Table of volume per atom, formation energy and band gap: crystals of space group Immm

The table below lists the volume per atom, formation energy and band gap of 9 crystals of space group Immm, calculated at the PBE level with the unnamed plane-wave code.

```
crystal	volume per atom (Å³)	formation energy (eV/atom)	band gap (eV)
Mg3Zn2O5	9.8	-2.12	2.49
Zr2TiO6	10.6	-3.12	1.74
YAl2N3	10.8	-1.10	1.38
Mg3Cd2O5	11.3	-1.95	1.32
YGa2N3	11.6	-0.46	0.79
WMo3Si8	13.6	-0.46	0.00
Zr2TiS6	19.6	-1.14	0.00
CuAg5Sn2	20.1	0.09	0.00
Zr2TiSe6	22.9	-0.92	0.00
```

Splitting the table, the 3 crystals that contain oxygen give a mean band gap of 1.85 eV and the others 0.36 eV. Crystals whose volume per atom is larger mostly show a smaller band gap.